### The maximum atomic spin moment, volume per atom and density of crystals that contain manganese

Using PBEsol in VASP, the maximum atomic spin moment, volume per atom and density were calculated for 16 crystals that contain manganese, and these values make up the table below. While the other values come from the calculations, the mean atomic mass is fixed by the formula of each crystal.

| crystal | structure | max. spin moment of an atom (μB) | mean atomic mass (u) | volume per atom (Å³) | density (g/cm³) |
|---|---|---|---|---|---|
| MnZnC2O6 | R-3 | 4.488 | 24 | 9.708 | 4.111 |
| NaMnCl3 | R-3 | 4.426 | 37 | 22.721 | 2.694 |
| MnSnO3 | R32 | 4.399 | 44 | 11.925 | 6.173 |
| MnWO4 | P2/c | 4.309 | 50 | 11.224 | 7.465 |
| MgMn3Te4 | P-4m2 | 4.043 | 87 | 30.044 | 4.833 |
| Mn4CoNiCu2Sb4 | I-42m | 3.719 | 79 | 17.009 | 7.741 |
| MnFePd2 | Pmmm | 3.547 | 81 | 13.484 | 9.963 |
| Ba2MnMoO6 | P4/mmm | 3.289 | 52 | 12.687 | 6.826 |
| Mn3BN3 | P4/mmm | 2.788 | 31 | 8.396 | 6.149 |
| Sr2TiMnO6 | P4/mmm | 2.590 | 37 | 11.291 | 5.501 |
| MnIr5 | Cmmm | 2.315 | 169 | 13.666 | 20.576 |
| LaMn2Ge2 | I4/mmm | 2.029 | 79 | 17.461 | 7.495 |
| MnCrB4 | Pmmm | 1.857 | 25 | 7.353 | 5.652 |
| V2Mn2SiGe | P4mm | 1.811 | 52 | 12.677 | 6.822 |
| V3Mn3Sn2 | P-6m2 | 1.524 | 69 | 14.081 | 8.182 |
| MnCo | WC type | 0.748 | 57 | 10.007 | 9.448 |

Of all the crystals in the table, MgMn3Te4 has the largest volume per atom at 30.044 Å³, while MnCrB4 has the smallest volume per atom at 7.353 Å³. The mean atomic mass and the volume per atom appear to be linked, since a higher mean atomic mass generally comes with a larger volume per atom in this set. Not all crystals fit this pattern, as the case of MnCo and NaMnCl3 shows: the mean atomic mass of MnCo is higher (57 u against 37 u), while its volume per atom is smaller (10.007 Å³ against 22.721 Å³).